# Crystals with the fluorite structure, calculated minimum optical phonon frequency, lattice parameter a and maximum zone-centre phonon frequency without LO shift

We calculated the minimum optical phonon frequency, lattice parameter a and maximum zone-centre phonon frequency without LO shift of 10 crystals with the fluorite structure with PET-OMAD-S, using UPET. The results are collected in the table. The column for mean atomic mass came from the formula alone, not from the calculations.

```
crystal  min. optical phonon at Γ (cm⁻¹)  mean atomic mass (u)  a (Å)  max. phonon at Γ, no LO shift (cm⁻¹)
SrI2                               80.09                113.81  7.902                                    86
ZrO2                              241.74                 41.07  5.061                                   561
LaH2                              606.42                 46.98  5.593                                   785
CdF2                              217.75                 50.14  5.390                                   301
IrSi2                             266.47                 82.80  5.672                                   307
SrCl2                             138.77                 52.84  6.908                                   178
SrF2                              212.41                 41.87  5.757                                   280
MgF2                              255.82                 20.77  4.934                                   394
SrBr2                             104.57                 82.48  7.305                                   111
TiH2                             1183.05                 16.63  4.375                                  1328
```

In most cases, the crystals with the higher maximum zone-centre phonon frequency without LO shift showed the smaller lattice parameter a. LaH2 and MgF2 went against the tendency. The maximum zone-centre phonon frequency without LO shift was higher for LaH2 (785 cm⁻¹) than for MgF2 (394 cm⁻¹), while the lattice parameter a of LaH2 (5.593 Å) was larger than that of MgF2 (4.934 Å). The lattice parameter a rose steadily along SrF2 5.757 Å, SrCl2 6.908 Å, SrBr2 7.305 Å, SrI2 7.902 Å, a series in which one element was replaced by the next one down its group.